The table lists the work function and density of states near the Fermi level of 9 films that contain hydrogen, calculated with PBE in VASP.

| crystal | crystal structure | film | work function (eV) | DOS within 0.2 eV of the Fermi level (states/eV per atom) |
|---|---|---|---|---|
| LaScH4(11-20) | R-3m | 3.7 Å | 2.22 | 0.4 |
| Li2Ni3H5(001) | – | 9 Å, Li at the surface | 2.86 | 0.3 |
| NaLiGaH2(110) | I4mm | 4.3 Å | 3.06 | 0.2 |
| TiMoHN(11-20) | R3m | 8.9 Å | 3.54 | 0.7 |
| V2Ni3H5(001) | – | 9 Å, V at the surface | 4.15 | 0.7 |
| TiH2(111) | fluorite | 12.8 Å | 4.15 | 0.7 |
| Ge2Sn2H(0001) | – | 14 Å, H-capped, H at the surface | 4.50 | 0.0 |
| LiAg3Pd2H4(010) | Amm2 | 4.6 Å | 4.50 | 0.1 |
| FeHSe2(010) | Pnnm | 5.9 Å | 4.80 | 0.7 |

No consistent trend links the work function to the density of states near the Fermi level across these crystals. The largest and smallest values of work function are found for FeHSe2(010) (4.80 eV) and LaScH4(11-20) (2.22 eV) respectively.